# A table of crystals of the Cu3Au type that contain gold with their volume per atom and bulk modulus

The table lists 9 crystals of the Cu3Au type that contain gold with their volume per atom and bulk modulus, calculated with PBEsol in VASP.

| crystal | volume per atom (Å³) | bulk modulus (GPa) |
|---|---|---|
| Cd3Au | 19.178 | 89 |
| InAu3 | 17.923 | 142 |
| Ti3Au | 16.197 | 147 |
| GaAu3 | 16.728 | 148 |
| MnAu3 | 16.483 | 155 |
| ZnAu3 | 16.256 | 159 |
| AlAu3 | 16.474 | 161 |
| Ni3Au | 12.049 | 209 |
| AuPt3 | 15.469 | 258 |

Comparing any two crystals, the one with the larger volume per atom usually has the lower bulk modulus. MnAu3 and Ti3Au go against this tendency: MnAu3 has the larger volume per atom (16.483 Å³ against 16.197 Å³), yet its bulk modulus, 155 GPa, is higher than that of Ti3Au, 147 GPa. Along AlAu3 161 GPa, GaAu3 148 GPa, InAu3 142 GPa, where one element is replaced by the next in its group, the bulk modulus drops step by step.